Using UPET with PET-OMAD-S, we computed defect formation energy and outward shift of the neighbours for 10 point defects in crystals that contain tantalum. The values follow.

| crystal | crystal structure | defect | defect formation energy (eV) | mean outward shift of neighbours (Å) |
|---|---|---|---|---|
| TaAgO3 | R-3c | Ta-on-Ag antisite, cell of 30 atoms | 0.05 | −0.309 |
| TaReTe2S2 | Imm2 | S vacancy (next to 2 Re and 1 Ta), cell of 23 atoms | 3.30 | −0.042 |
| TaC | P6_3mc | C vacancy (site 2 of 2), cell of 31 atoms | 1.09 | −0.177 |
| TiTaSiC3 | Imm2 | Ta-on-Ti antisite, cell of 30 atoms | 0.59 | 0.015 |
| Ta4WMo5 | P4/mmm | Mo vacancy (site 1 of 3), cell of 39 atoms | 2.84 | −0.008 |
| TaNbCN | P3m1 | N vacancy (next to 6 Nb), cell of 31 atoms | 1.33 | −0.050 |
| Ta6GeSn | Pm-3 | Ta vacancy, cell of 31 atoms | 2.13 | 0.008 |
| TaNbC2 | R-3m | C vacancy, cell of 27 atoms | 0.13 | 0.087 |
| Ta2Si | I4/mcm | Ta vacancy, cell of 23 atoms | 2.10 | −0.017 |
| ZrTaC2 | R-3m | Zr-on-Ta antisite, cell of 28 atoms | −0.38 | 0.049 |

In this set, the defect formation energy does not follow the outward shift of the neighbours in any clear way. The S vacancy in TaReTe2S2 shows the highest defect formation energy here (3.30 eV), while the Zr-on-Ta antisite in ZrTaC2 shows the lowest (−0.38 eV). These defects carry no charge, and their energies assume atoms exchanged with the pure elements.